# Band gaps of crystals that contain lutetium

For 14 crystals that contain lutetium, the table gives band gaps. The values come from PBE calculations run in GPAW. Before these calculations, all structures had been relaxed with PBEsol. Unlike the other columns, the mean atomic mass needs no calculation beyond the formula.

| crystal | mean atomic mass (u) | band gap (eV) |
|---|---|---|
| LaLuSi2O7 (C2) | 44 | 4.82 |
| LaLuAl2O6 (R32) | 46 | 4.97 |
| LuTaO4 (Cmmm) | 70 | 2.76 |
| LiLu2AgS4 (Pm) | 74 | 2.09 |
| LuTaO4 (C2/c) | 70 | 3.96 |
| Lu2Co5RuB4 (Cmmm) | 66 | 0.00 |
| LaLuF6 (P2/m) | 53 | 6.54 |
| Lu2CoIrC2 (Pmmm) | 104 | 0.00 |
| La2LuYO6 (P3m1) | 64 | 4.09 |
| LuNbO4 (P2_1) | 55 | 2.68 |
| LuRuB (P-62m) | 96 | 0.00 |
| LuYSc2O6 (P3m1) | 45 | 3.60 |
| LuZnInNi (F-43m) | 103 | 0.00 |
| LuAlO3 (R32) | 50 | 4.32 |

The mean band gap is 5.11 eV among the 4 crystals that contain lanthanum and 1.94 eV among the others. As a rule, the entries with a higher mean atomic mass are those with a smaller band gap. The trend does not hold for LuTaO4 (C2/c) and LuNbO4. Although the mean atomic mass of LuTaO4 (C2/c) is higher (70 u versus 55 u), its band gap is larger (3.96 eV versus 2.68 eV).